### Results for maximum shift of a host atom and defect formation energy of copper interstitials

The table below lists the maximum shift of a host atom and defect formation energy of 13 copper interstitials. All values were calculated with PBE using the unnamed code.

| crystal | crystal structure | defect | max. shift of a host atom (Å) | defect formation energy (eV) |
|---|---|---|---|---|
| Al3BN4 | Cmc2_1 | Cu interstitial, cell of 33 atoms | 0.9 | 6.263 |
| GaAlN2 | P3m1 | Cu interstitial, +2% biaxial strain in the (0001) plane, cell of 33 atoms | 0.1 | 5.713 |
| YSc5In2N8 | R3m | Cu interstitial, cell of 49 atoms | 0.4 | 4.396 |
| In2Ge2O7 | Fd-3m | Cu interstitial, cell of 45 atoms | 0.3 | 3.758 |
| BSb | zinc blende | Cu interstitial, cell of 33 atoms | 0.1 | 2.760 |
| Zr3N4 | Fd-3m | Cu interstitial, cell of 29 atoms | 1.3 | 2.433 |
| Al2S3 | Cc | Cu interstitial, cell of 31 atoms | 0.2 | 1.907 |
| CuAsS | Pnma | Cu interstitial, cell of 25 atoms | 0.1 | 1.616 |
| CaLaCu4Ge4 | C2/m | Cu interstitial, cell of 31 atoms | 0.4 | 1.566 |
| Si2Sn | C2/m | Cu interstitial, cell of 37 atoms | 0.1 | 1.282 |
| Ge5Sn3 | Amm2 | Cu interstitial, cell of 33 atoms | 0.1 | 1.203 |
| CaCu5 | P6/mmm | Cu interstitial, cell of 37 atoms | 0.6 | 1.127 |
| TaAgS3 | Cmcm | Cu interstitial, cell of 31 atoms | 0.2 | 0.918 |

For these crystals, knowledge of the defect formation energy gives no clear indication of the maximum shift of a host atom. All defects are taken to be neutral. Their energies are given for atoms exchanged with the pure elements.